## Calculated outward shift of the neighbours and maximum shift of a host atom of silicon vacancies

For 13 silicon vacancies I computed outward shift of the neighbours and maximum shift of a host atom at the PBEsol level in the unnamed plane-wave code. The table gives the values.

```
crystal      crystal structure                                               defect  mean outward shift of neighbours (Å)  max. shift of a host atom (Å)
V3Si                     Pm-3n                         Si vacancy, cell of 31 atoms                                  0.03                          0.034
CoNiSi4                 P4/mmm                         Si vacancy, cell of 23 atoms                                 -0.01                          0.048
Co3Ru2Si5               P4/mmm           Si vacancy (site 1 of 3), cell of 39 atoms                                  0.00                          0.128
Si3Ge3N8                   P-6                         Si vacancy, cell of 41 atoms                                  0.08                          0.215
Si3GeSnC3                  R3m           Si vacancy (site 3 of 3), cell of 31 atoms                                  0.05                          0.403
Si3C                      Imm2           Si vacancy (site 2 of 3), cell of 39 atoms                                  0.23                          0.444
Si7C                      C2/m           Si vacancy (site 1 of 7), cell of 31 atoms                                  0.08                          0.583
Si4SnC5                     Cm           Si vacancy (site 3 of 4), cell of 29 atoms                                  0.22                          0.242
Si6Ge3Sn                   R3m           Si vacancy (site 6 of 6), cell of 29 atoms                                 -0.56                          1.934
WSiGe                       Cm  Si vacancy (next to 5 Ge and 5 W), cell of 35 atoms                                 -0.04                          0.193
Zr2TaCo2Si3             Cmc2_1           Si vacancy (site 3 of 3), cell of 47 atoms                                 -0.02                          0.214
TaSi3C4                     Cm           Si vacancy (site 1 of 3), cell of 23 atoms                                  0.16                          0.161
BaSi2                   P4_332                         Si vacancy, cell of 47 atoms                                  0.01                          0.542
```

Of all the crystals, the Si vacancy in Si6Ge3Sn has the largest maximum shift of a host atom, at 1.934 Å, and the Si vacancy in V3Si has the smallest, at 0.034 Å. In this table, knowing the outward shift of the neighbours of a crystal tells me little about its maximum shift of a host atom. Among the entries, 3 crystals contain tin. Their mean maximum shift of a host atom comes to 0.860 Å, while the remaining crystals give 0.256 Å.